### Formation energy, lattice parameter b and lattice parameter c of crystals of space group Pmmn that contain selenium

This table holds formation energy, lattice parameter b and lattice parameter c for 6 crystals of space group Pmmn that contain selenium, each obtained from PBE+D3(BJ) calculations run in VASP.

```
crystal,formation energy (eV/atom),b (Å),c (Å)
NbMoSe4,-0.76,12.51,5.8100
TaWSe4,-0.67,12.68,5.8078
TaMoSe4,-0.73,12.57,5.8211
Ta2Se5,-0.33,15.26,6.0510
NbWSe4,-0.70,12.62,5.8008
WMoSe4,-0.62,12.75,5.6826
```

Sorted by formation energy, the crystals stand in exactly the same order as sorted by lattice parameter b, without exception. For the remaining entries the mean formation energy is −0.57 eV/atom, against −0.70 eV/atom for the 3 that contain molybdenum.